### Calculated band gaps: crystals of four elements

The table below collects the band gaps for 13 crystals of four elements, computed with GLLB-SC in GPAW. Just so it's clear where the structures come from, they had been relaxed with PBE+D3(BJ) beforehand, not with the method used for these values. As for the mean atomic mass, that's read straight off the formula rather than computed.

| crystal | structure | band gap (eV) | mean atomic mass (u) |
|---|---|---|---|
| Re3Te2Se2Br | P-1 | 0.90 | 131 |
| BiSbS2I2 | Pmc2_1 | 2.73 | 108 |
| Sb2SeSI2 | Pmn2_1 | 2.49 | 101 |
| Bi2Sb2Se3S3 | Cm | 0.46 | 99 |
| SbAsTe2S | R3m | 0.50 | 97 |
| BiSbSe2Cl2 | P2_1/m | 2.44 | 93 |
| WMo2Se4S2 | Cm | 1.28 | 84 |
| CuBiP2Se6 | P-31c | 1.78 | 81 |
| AuAsP2Se7 | C2 | 1.17 | 81 |
| HfSn2Se2S4 | Cm | 1.12 | 78 |
| WMo3Se4S4 | Pm | 1.18 | 76 |
| Mo4TeSeS6 | Pm | 0.82 | 65 |
| SiGeAs2Cl2 | C2 | 1.74 | 54 |

Nothing in the table has a band gap above that of BiSbS2I2, 2.73 eV, or below that of Bi2Sb2Se3S3, 0.46 eV. There is no obvious connection in this table between the mean atomic mass of a crystal and its band gap. On average, the 3 crystals that contain tellurium come to a band gap of 0.74 eV, while the remaining crystals average 1.64 eV.